Calculated values of maximum zone-centre phonon frequency without LO shift, density and mean nearest-neighbour distance are given below for 9 crystals of space group Amm2. All were obtained with SevenNet-l3i5 using SevenNet.

| crystal | max. phonon at Γ, no LO shift (cm⁻¹) | density (g/cm³) | mean nearest-neighbour distance (Å) |
|---|---|---|---|
| SrCdS2O8 | 1076.1 | 3.9 | 1.651 |
| MgZn2CdSe4 | 276.7 | 4.4 | 2.524 |
| MoSnO5 | 829.6 | 4.8 | 1.916 |
| Ge7C | 493.3 | 5.2 | 2.245 |
| Nb6PbSe16 | 256.3 | 5.4 | 2.542 |
| Ba3Ti2PbO9 | 676.7 | 6.7 | 2.149 |
| Ta2NbTl3B2O12 | 1216.8 | 7.6 | 1.873 |
| TaWSi3Ge | 420.6 | 9.9 | 2.682 |
| Co5Ir | 299.2 | 11.6 | 2.474 |

The largest mean nearest-neighbour distance in the table is found for TaWSi3Ge (2.682 Å), the smallest for SrCdS2O8 (1.651 Å). Where the maximum zone-centre phonon frequency without LO shift is higher, the mean nearest-neighbour distance is, as a rule, smaller. This tendency is not followed by TaWSi3Ge and MgZn2CdSe4. Although TaWSi3Ge has the higher maximum zone-centre phonon frequency without LO shift (420.6 cm⁻¹ against 276.7 cm⁻¹), its mean nearest-neighbour distance is larger (2.682 Å against 2.524 Å).

Whether each of these crystals can actually be made is not shown by such calculations, and some are known only on paper.